The table lists the density of states near the Fermi level and maximum shift of a host atom of 8 point defects in crystals that contain nickel, all calculated with PBEsol in the unnamed plane-wave code.

| crystal | crystal structure | defect | DOS within 0.4 eV of the Fermi level (states/eV per atom) | max. shift of a host atom (Å) |
|---|---|---|---|---|
| CoNiSi4 | C2/m | Si vacancy (site 2 of 4), cell of 35 atoms | 0.3 | 0.049 |
| Mn3Ni2PtSb3 | P3m1 | Mn vacancy (next to 4 Ni), cell of 35 atoms | 0.3 | 0.077 |
| NiPdGe | P4/nmm | Ni-on-Pd antisite, cell of 24 atoms | 0.2 | 0.078 |
| NiSi2 | I4/mcm | Ni-on-Si antisite, +0.8% biaxial strain in the (001) plane, cell of 24 atoms | 0.3 | 0.181 |
| NiPdSiGe | Pm | Ge-on-Pd antisite (site 1 of 2), cell of 32 atoms | 0.3 | 0.198 |
| NiSb2 | Pnnm | Sb vacancy, cell of 23 atoms | 0.5 | 0.223 |
| NiMoP | P-62m | P-on-Mo antisite, cell of 27 atoms | 0.6 | 0.386 |
| AlNi | CsCl type | N interstitial, cell of 33 atoms | 0.4 | 0.397 |

The density of states near the Fermi level and the maximum shift of a host atom tend to rise together: crystals with a higher density of states near the Fermi level mostly show a larger maximum shift of a host atom. Compare the Si vacancy in CoNiSi4 and the Ni-on-Pd antisite in NiPdGe. Although the density of states near the Fermi level of the Si vacancy in CoNiSi4 is higher (0.3 states/eV per atom against 0.2 states/eV per atom), its maximum shift of a host atom (0.049 Å) is smaller than the 0.078 Å of the Ni-on-Pd antisite in NiPdGe.